The table below lists the mean nearest-neighbour distance and surface energy of 19 films with (111) faces. All values were calculated with PET-MAD-S 1.6 in UPET.

```
crystal        crystal structure    film  mean nearest-neighbour distance (Å)  surface energy (J/m²)
FeIr3(111)            Cu3Au type   4.3 Å                                 2.47                  2.543
HfIr3(111)            Cu3Au type   9.2 Å                                 2.71                  2.702
Mn(111)                      fcc  14.0 Å                                 2.41                  2.983
TiZn3(111)            Cu3Au type   8.9 Å                                 2.65                  1.598
Ag(111)                      fcc   4.8 Å                                 2.91                  0.925
LiCd(111)                  Fd-3m  15.5 Å                                 2.81                  0.680
HgPt3(111)            Cu3Au type  11.6 Å                                 2.80                  1.154
Sc3In(111)            Cu3Au type  10.3 Å                                 3.17                  1.317
Au(111)                      bcc   5.6 Å                                 2.69                  0.686
Cr(111)                      bcc   8.9 Å                                 2.29                  3.861
Mo(111)                      bcc   3.6 Å                                 2.45                  3.224
K2PtBr6(111)               Fm-3m   5.8 Å                                 2.69                  0.082
Ir(111)                      fcc   4.5 Å                                 2.63                  2.479
BaCl2(111)              fluorite   8.4 Å                                 3.15                  0.233
ScIn3(111)            Cu3Au type  10.3 Å                                 3.10                  0.728
LuPd3(111)            Cu3Au type   9.3 Å                                 2.81                  1.558
Mg3Bi(111)            Cu3Au type  15.8 Å                                 3.19                  0.477
Cs2SeBr6(111)              Fm-3m   6.2 Å                                 2.85                  0.086
VIr3(111)             Cu3Au type  11.0 Å                                 2.60                  2.764
```

When the crystals were compared, those with a higher surface energy mostly had a smaller mean nearest-neighbour distance. The trend was broken by Sc3In(111) and K2PtBr6(111): although the surface energy of Sc3In(111) (1.317 J/m²) was higher than that of K2PtBr6(111) (0.082 J/m²), its mean nearest-neighbour distance (3.17 Å) was larger than that of K2PtBr6(111) (2.69 Å). Mg3Bi(111) came out with the largest mean nearest-neighbour distance, 3.19 Å, and Cr(111) with the smallest mean nearest-neighbour distance, 2.29 Å.